Minimum direct gap and mean nearest-neighbour distance for a set of crystals that contain gallium

Listed are 7 crystals that contain gallium together with their minimum direct gap and mean nearest-neighbour distance. The numbers come from calculations with LDA, run in VASP 6.6.1.

```
crystal            minimum direct gap (eV)  mean nearest-neighbour distance (Å)
Al2GaN3 (Imm2)                        3.36                                 1.89
LiGaO2 (P6_3/mmc)                     3.04                                 1.81
AlGa2In2N5 (R3m)                      1.38                                 2.15
Y2ScGaN4 (R-3m)                       1.28                                 2.26
Ga4InP5 (R3m)                         1.10                                 2.35
Y2AlGa2N5 (R3m)                       0.79                                 2.19
GaInTe3 (Cm)                          0.42                                 2.73
```

The minimum direct gap spans a range from 0.42 eV for GaInTe3 up to 3.36 eV for Al2GaN3, which mark the smallest and largest values in the set. Crystals with a larger minimum direct gap tend to have a smaller mean nearest-neighbour distance, though the trend has exceptions.

Al2GaN3 runs against this trend. Its minimum direct gap is larger than that of LiGaO2 (3.36 eV against 3.04 eV), yet its mean nearest-neighbour distance is larger (1.89 Å against 1.81 Å). Among these crystals, 3 contain indium. Their mean minimum direct gap is 0.97 eV, while the rest have a mean minimum direct gap of 2.12 eV.